### Results: Poisson's ratio, elastic constant C13 and volume per atom of crystals of space group P-42m

The table below lists the Poisson's ratio, elastic constant C13 and volume per atom of 12 crystals of space group P-42m, all calculated with PET-OMat-S in UPET.

```
crystal,Poisson's ratio,C13 (GPa),volume per atom (Å³)
AlIn7P8,0.27,47,25.635
Si14SnPb,0.24,53,22.267
Al5Au4Sn3,0.38,67,21.041
B4SbAs2P,0.16,63,14.433
ZnIn2S4,0.27,32,24.752
Ga4SbAs2P,0.23,41,24.549
In4SbAs2P,0.28,35,30.497
Si14GeSn,0.22,53,21.386
Ga2CoTe4,0.30,25,30.705
ScAlGa2N4,0.29,125,12.204
GeSnC6,0.24,144,9.594
AlGa2BN4,0.23,148,9.827
```

The volume per atom is largest for Ga2CoTe4 and smallest for GeSnC6, at 30.705 Å³ and 9.594 Å³ respectively. The volume per atom and the elastic constant C13 run roughly against each other in this table, in that a larger volume per atom usually comes with a lower elastic constant C13. Comparing AlIn7P8 and ZnIn2S4 shows an exception. The volume per atom is larger for AlIn7P8 (25.635 Å³) than for ZnIn2S4 (24.752 Å³). The elastic constant C13, however, is higher for AlIn7P8 (47 GPa) than for ZnIn2S4 (32 GPa). Taking only the 3 crystals that contain indium, the mean volume per atom is 26.961 Å³. For the others it is 18.445 Å³.